This file holds density and band gap for 6 crystals of space group I4_1/amd. The values come from PBE+D3(BJ) calculations run in the unnamed plane-wave code. The mean atomic mass is given by the formula of each crystal. It is not a result of the calculations.

| crystal | mean atomic mass (u) | density (g/cm³) | band gap (eV) |
|---|---|---|---|
| Cs | 133 | 1.8 | 0.0 |
| CaC4O4 | 17 | 2.1 | 3.8 |
| TiO2 | 27 | 3.8 | 2.1 |
| As2Se | 76 | 6.0 | 0.0 |
| Ge | 73 | 6.5 | 0.0 |
| HfSiO4 | 45 | 6.9 | 5.4 |

In most cases, the mean atomic mass is lower where the band gap is larger. This is a tendency, not a rule. HfSiO4 is an exception. Its band gap is larger than that of CaC4O4 (5.4 eV against 3.8 eV). Yet its mean atomic mass is higher: 45 u against 17 u. For the 3 crystals that contain oxygen, the band gap averages 3.8 eV. For the remaining crystals it averages 0.0 eV.